A table of sheets that contain tellurium with their energy above the bulk and density of states near the Fermi level

Calculations with PBE+D3(BJ) in GPAW supply the energy above the bulk and density of states near the Fermi level of 15 sheets that contain tellurium, and these values make up the table below.

```
crystal,form,energy above the bulk (J/m²),DOS within 0.2 eV of the Fermi level (states/eV per atom)
VFeTe2S2,2 layers,0.706,0.42
Zn2Sn2Te3Se3,single layer,0.351,0.33
Hf2TeSe2S,single layer,0.404,0.19
ZrHfTe2Se2,4 layers,0.504,0.19
V2Mo2Te5Se3,2 layers,0.729,0.50
Mo2Te3Se,single layer,0.580,0.32
Pt2TeSe3,2 layers,0.811,0.28
Hf2Te2SeS,2 layers,0.455,0.18
NbW3Te6Se2,single layer,0.608,0.26
FeTe,2 layers,0.623,0.58
W4As3Te2I3,2 layers,0.605,0.46
IrTe2,single layer,1.123,0.85
NiTe,3 layers,0.854,0.70
ZrTeSe,4 layers,0.521,0.25
CuTe,4 layers,0.758,0.38
```

Of the crystals in the table, IrTe2 has the highest density of states near the Fermi level, at 0.85 states/eV per atom, and Hf2Te2SeS the lowest, at 0.18 states/eV per atom. On the whole, crystals with a higher density of states near the Fermi level also have a higher energy above the bulk. The tendency does not hold in every case. Compare W4As3Te2I3 and Pt2TeSe3: the former has the higher density of states near the Fermi level (0.46 states/eV per atom against 0.28 states/eV per atom), but its energy above the bulk is lower (0.605 J/m² against 0.811 J/m²). If we separate the 9 crystals that contain selenium from the rest, we find a mean density of states near the Fermi level of 0.28 states/eV per atom for them and of 0.56 states/eV per atom for the others.